Overview of crystals that contain magnesium with calculated mean nearest-neighbour distance and minimum direct gap

The table lists the mean nearest-neighbour distance and minimum direct gap of 10 crystals that contain magnesium, calculated with r2SCAN in VASP.

| crystal | structure | mean nearest-neighbour distance (Å) | minimum direct gap (eV) |
|---|---|---|---|
| Mg2GeO4 | spinel | 1.8640 | 4.0 |
| MgTe | zinc blende | 2.7975 | 3.1 |
| Mg2TeS | P-4m2 | 2.5638 | 2.3 |
| Mg2Zn3CdO6 | Pmmm | 2.1156 | 1.9 |
| Mg5HgSe2S4 | P3m1 | 2.4757 | 1.7 |
| Mg2ZnHgTe3S | Pmm2 | 2.5955 | 1.1 |
| Mg4Hg2SeS5 | P3m1 | 2.4859 | 0.7 |
| MgSnO2 | R3m | 2.0522 | 0.6 |
| MgAg2GeSe4 | I-42m | 2.4753 | 0.6 |
| MgSe2 | P6_3/mmc | 2.4951 | 0.4 |

MgTe has the largest mean nearest-neighbour distance in the table, at 2.7975 Å, and Mg2GeO4 the smallest, at 1.8640 Å. Across these crystals, knowing the mean nearest-neighbour distance tells little about the minimum direct gap.